Table of Fermi velocity, density, volume per atom and density of states near the Fermi level for crystals of space group P-6m2

Below are SCAN values of Fermi velocity, density, volume per atom and density of states near the Fermi level for 7 crystals of space group P-6m2, all calculated with VASP.

| crystal | mean Fermi velocity (×10⁵ m/s) | density (g/cm³) | volume per atom (Å³) | DOS within 0.2 eV of the Fermi level (states/eV per atom) |
|---|---|---|---|---|
| InPS2 | 6.3 | 4.295 | 20.3 | 0.3 |
| InBiS2 | 4.1 | 5.608 | 28.7 | 0.2 |
| Ni2SbAs | 6.6 | 8.506 | 15.3 | 0.4 |
| Co3Pd | 3.9 | 9.957 | 11.8 | 0.7 |
| Co3Ir | 3.4 | 13.226 | 11.6 | 0.9 |
| NiIrRu2 | 4.4 | 14.834 | 12.7 | 0.9 |
| TaWN2 | 5.8 | 15.690 | 10.4 | 0.4 |

A larger volume per atom mostly goes with a lower density, though not in every case. The trend does not hold for InBiS2 and InPS2, among others: InBiS2 has the larger volume per atom of the two (28.7 Å³ against 20.3 Å³) but a higher density (5.608 g/cm³ against 4.295 g/cm³). InBiS2 has heavier atoms than InPS2, with 96.98 u on average against 52.48 u. That is why it is the denser crystal despite its larger volume per atom.